**Calculated Fermi velocity and density of states near the Fermi level of crystals of two elements**

For 8 crystals of two elements, the table gives the Fermi velocity and density of states near the Fermi level as calculated with TPSS in Quantum ESPRESSO. The crystal structures had been relaxed beforehand with r2SCAN. No calculation is needed for the mean atomic mass, which follows from the formula.

| crystal | structure | mean atomic mass (u) | mean Fermi velocity (×10⁵ m/s) | DOS within 0.2 eV of the Fermi level (states/eV per atom) |
|---|---|---|---|---|
| ScH2 | fluorite | 15.7 | 5.75 | 0.2 |
| BP | NiAs type | 20.9 | 10.59 | 0.3 |
| NbB2 | P6/mmm | 38.2 | 8.29 | 0.3 |
| VS | WC type | 41.5 | 3.44 | 0.8 |
| LaH2 | fluorite | 47.0 | 5.32 | 0.3 |
| MnCo | WC type | 56.9 | 3.17 | 1.3 |
| PdO | wurtzite | 61.2 | 2.96 | 0.6 |
| LiAu | CsCl type | 102.0 | 11.28 | 0.2 |

Of the crystals listed, LiAu has the highest Fermi velocity, at 11.28 ×10⁵ m/s, and PdO the lowest Fermi velocity, at 2.96 ×10⁵ m/s. A higher Fermi velocity mostly goes with a lower density of states near the Fermi level. The tendency does not hold for BP and ScH2: the Fermi velocity of BP is higher (10.59 ×10⁵ m/s against 5.75 ×10⁵ m/s), but its density of states near the Fermi level, 0.3 states/eV per atom, is higher than that of ScH2, 0.2 states/eV per atom.